Summary of maximum atomic spin moments across crystals that contain iridium

Calculated maximum atomic spin moments for 8 crystals that contain iridium are tabulated here. Method: RPBE, program: GPAW 26.7.0. Relaxation was done separately, with PBE, ahead of these calculations. The mean atomic mass is not a calculated result. It follows from the formula.

```
crystal	max. spin moment of an atom (μB)	mean atomic mass (u)
CoIrMo6 (Pm-3)	1.2	103.36
Co2RhIr (Pmm2)	1.6	103.25
Co3Ir (P-6m2)	1.8	92.25
Co9RhIr2 (P-62m)	1.8	84.81
Co3Ir (Pmm2)	1.8	92.25
Co9Rh2Ir (P-62m)	1.8	77.37
CoRh2Ir (Pmm2)	1.9	114.24
Fe2PdIr (P4/mmm)	2.9	102.58
```

No clear link between the mean atomic mass and the maximum atomic spin moment is visible here.